## Computed density of states near the Fermi level and Fermi velocity across crystals of the NiAs type

For 16 crystals of the NiAs type, the density of states near the Fermi level and Fermi velocity were calculated with PBE using FLEUR, and the table gives the results. All calculations use structures previously relaxed with PBEsol. Of the quantities shown, the mean atomic mass is the one set by the formula alone.

| crystal | mean atomic mass (u) | DOS within 0.2 eV of the Fermi level (states/eV per atom) | mean Fermi velocity (×10⁵ m/s) |
|---|---|---|---|
| VSe | 65 | 0.88 | 2.657 |
| FeSe | 67 | 1.04 | 2.863 |
| CrAs | 63 | 0.58 | 3.861 |
| MnSe | 67 | 0.76 | 3.898 |
| LuTe | 151 | 0.79 | 4.063 |
| ZrSe | 85 | 0.34 | 4.354 |
| AlRu | 64 | 0.70 | 4.441 |
| CuS | 48 | 0.71 | 4.632 |
| AlRh | 65 | 0.66 | 5.097 |
| MoAs | 85 | 0.51 | 5.238 |
| MoP | 63 | 0.43 | 5.899 |
| RhBi | 156 | 0.61 | 6.374 |
| MoN | 55 | 0.47 | 6.958 |
| BiSb | 165 | 0.43 | 7.305 |
| CuPt | 129 | 0.41 | 7.391 |
| PtSi | 112 | 0.35 | 9.007 |

At 1.04 states/eV per atom, the density of states near the Fermi level of FeSe is the highest in the set, and at 0.34 states/eV per atom, that of ZrSe is the lowest. In most pairs, the crystal with the higher density of states near the Fermi level has the lower Fermi velocity. RhBi and ZrSe run against this tendency: RhBi has the higher density of states near the Fermi level (0.61 states/eV per atom against 0.34 states/eV per atom), yet its Fermi velocity is higher, 6.374 ×10⁵ m/s against 4.354 ×10⁵ m/s. CuS is a further exception. Its density of states near the Fermi level is higher than that of CrAs (0.71 states/eV per atom against 0.58 states/eV per atom), yet its Fermi velocity is higher than that of CrAs (4.632 ×10⁵ m/s against 3.861 ×10⁵ m/s). Replacing one element by the next heavier one in its group does not shift the density of states near the Fermi level steadily: MoN 0.47 states/eV per atom, MoP 0.43 states/eV per atom, MoAs 0.51 states/eV per atom.